None of the numbers in this table were measured. They are the Poisson's ratio, lattice parameter a and elastic constant C11 of 15 crystals of the Cu3Au type, computed with r2SCAN in VASP.

| crystal | Poisson's ratio | a (Å) | C11 (GPa) |
|---|---|---|---|
| La3Al | 0.276 | 4.988 | 59.21 |
| CaIn3 | 0.268 | 4.690 | 68.38 |
| Mg3Ni | 0.282 | 4.106 | 78.46 |
| MnAg3 | 0.352 | 4.091 | 120.54 |
| HfAl3 | 0.238 | 4.059 | 197.04 |
| NiAg3 | 0.382 | 3.960 | 144.61 |
| TiAl3 | 0.223 | 3.954 | 205.60 |
| Pt3Ge | 0.395 | 3.936 | 287.29 |
| Pd3Ir | 0.326 | 3.889 | 313.52 |
| GaRu3 | 0.410 | 3.806 | 298.29 |
| VRu3 | 0.292 | 3.780 | 428.01 |
| Co3Au | 0.294 | 3.701 | 254.12 |
| Ni3Pt | 0.324 | 3.624 | 324.61 |
| NbCo3 | 0.263 | 3.613 | 402.54 |
| Ni3Ge | 0.305 | 3.536 | 307.83 |

- As a rule of thumb, the lattice parameter a runs against the elastic constant C11 here. A crystal whose elastic constant C11 is higher mostly has a lattice parameter a that is smaller.
- Compare VRu3 and Ni3Ge: the elastic constant C11 is higher for VRu3 (428.01 GPa, against 307.83 GPa), while the lattice parameter a is larger (3.780 Å, against 3.536 Å).
- The elastic constant C11 ranges from 59.21 GPa for La3Al up to 428.01 GPa for VRu3.